# Electronic permittivity, formation energy and mean nearest-neighbour distance results for crystals of space group P2_1 that contain oxygen

All values in this table were calculated with PBEsol, using VASP 6.6.1. It covers the electronic permittivity, formation energy and mean nearest-neighbour distance of 9 crystals of space group P2_1 that contain oxygen.

```
crystal   electronic relative permittivity  formation energy (eV/atom)  mean nearest-neighbour distance (Å)
ZrHfO4                               5.104                     -3.6284                               2.0755
HfTiO4                               6.268                     -3.3660                               1.9847
ScTaO4                               5.623                     -3.2764                               2.0129
YNbO4                                5.684                     -3.2221                               2.0160
ZrNbNO3                              7.389                     -2.6906                               2.0161
SiGeO4                               2.582                     -2.2829                               1.6655
SiCO4                                2.890                     -1.8795                               1.4571
NbInS2O2                             9.277                     -1.4996                               2.1656
AlNO4                                2.735                     -1.1132                               1.4315
```

Of all entries, NbInS2O2 had the highest electronic permittivity (9.277) and SiGeO4 the lowest (2.582). A larger mean nearest-neighbour distance mostly went together with a higher electronic permittivity.

Against the tendency, ZrHfO4 shows a larger mean nearest-neighbour distance than HfTiO4 (2.0755 Å vs. 1.9847 Å), while its electronic permittivity is lower (5.104 vs. 6.268). The mean electronic permittivity was 7.450 among the 3 crystals that contain niobium and 4.200 among the rest.